# Computed outward shift of the neighbours and maximum shift of a host atom of point defects in crystals that contain silicon

The following table holds the outward shift of the neighbours and maximum shift of a host atom of 17 point defects in crystals that contain silicon. All values come from calculations with MACE-MPA-0 in MACE 0.3.16.

```
crystal	crystal structure	defect	mean outward shift of neighbours (Å)	max. shift of a host atom (Å)
SiGe7	Amm2	Ge vacancy (site 2 of 5), cell of 31 atoms	-0.32	0.469
Si4SnC5	R3m	C-on-Si antisite (site 3 of 4), cell of 40 atoms	-0.20	0.310
Zr2HfSiO8	Cmm2	Zr vacancy (site 2 of 2), cell of 23 atoms	0.14	0.218
SiGe2Sn	P3m1	Ge-on-Si antisite (next to 1 Ge and 3 Sn), cell of 32 atoms	0.04	0.081
SiGeSn	P3m1	Si-on-Sn antisite (next to 1 Ge and 3 Si), cell of 24 atoms	-0.16	0.193
Ti2Si3Ge	C222	Ge-on-Si antisite (next to 3 Ge, 6 Si and 5 Ti), cell of 24 atoms	0.01	0.059
Si3P4	I-43d	P vacancy, cell of 27 atoms	-0.17	0.215
CoNiSi4	R-3m	Si-on-Co antisite, cell of 24 atoms	0.11	0.132
Si3Ge5	P-42m	Ge vacancy (next to 1 Ge and 3 Si), −1% biaxial strain in the (001) plane, cell of 31 atoms	-0.32	0.539
TaSiAs	P4/nmm	Si-on-Ta antisite, cell of 24 atoms	0.02	0.056
RuWSi	P-62m	W-on-Si antisite (3-fold site), cell of 27 atoms	0.09	0.095
NiSi2	fluorite	Ni-on-Si antisite, cell of 24 atoms	0.09	0.117
Co3NiSi4	R3	Ni vacancy, cell of 31 atoms	-0.05	0.115
Si5Ge2	Cm	Ge vacancy (site 3 of 4), cell of 41 atoms	-0.62	2.139
InCuSiSe4	I-4	Cu-on-In antisite, cell of 35 atoms	-0.20	0.206
Si4Ge3C	Amm2	C vacancy, cell of 31 atoms	-0.05	0.260
ZrSiC2	P3m1	Zr vacancy (site 1 of 3), cell of 35 atoms	-0.11	0.242
```

Sorting by outward shift of the neighbours, we find that the maximum shift of a host atom mostly falls as the outward shift of the neighbours rises. A comparison of the Zr vacancy in Zr2HfSiO8 and the Ge-on-Si antisite in Ti2Si3Ge runs against this tendency. The Zr vacancy in Zr2HfSiO8 has the larger outward shift of the neighbours of the two (0.14 Å against 0.01 Å), while its maximum shift of a host atom (0.218 Å) is larger than that of the Ge-on-Si antisite in Ti2Si3Ge (0.059 Å). The maximum shift of a host atom is largest for the Ge vacancy in Si5Ge2, at 2.139 Å, and smallest for the Si-on-Ta antisite in TaSiAs, at 0.056 Å.